**Electron affinity, band gap and surface energy for a set of films that contain oxygen**

I calculated electron affinity, band gap and surface energy for 9 films that contain oxygen with PBE, using VASP. The results are collected in the table below.

```
crystal       crystal structure    film  electron affinity (eV)  band gap (eV)  surface energy (J/m²)
GeO2(100)                  Pbcn   4.4 Å                    5.95           2.08                   1.13
Ag2O3(010)                 Fdd2  13.0 Å                    6.42           0.21                   0.97
Cu2O(111)                 Pn-3m   9.9 Å                    4.33           0.50                   0.75
ZnO(110)            zinc blende   9.8 Å                    4.81           1.15                   0.88
La2S2O(010)                Pnma   6.1 Å                    2.69           2.15                   0.77
Mg4CdO5(010)               Immm   8.8 Å                    2.89           2.11                   0.68
Rb2O(10-11)                R-3m  10.9 Å                    1.46           0.31                   0.16
HfTiO4(100)               I-4m2   5.9 Å                    4.09           2.53                   0.73
SrO(001)              rock salt  13.0 Å                    1.16           2.42                   0.51
```

Crystals with a larger electron affinity mostly have a higher surface energy as well. This does not hold for HfTiO4(100) and La2S2O(010). Although HfTiO4(100) has the larger electron affinity (4.09 eV against 2.69 eV), its surface energy of 0.73 J/m² is lower than that of La2S2O(010), 0.77 J/m². The highest surface energy in the table belongs to GeO2(100) (1.13 J/m²), the lowest to Rb2O(10-11) (0.16 J/m²).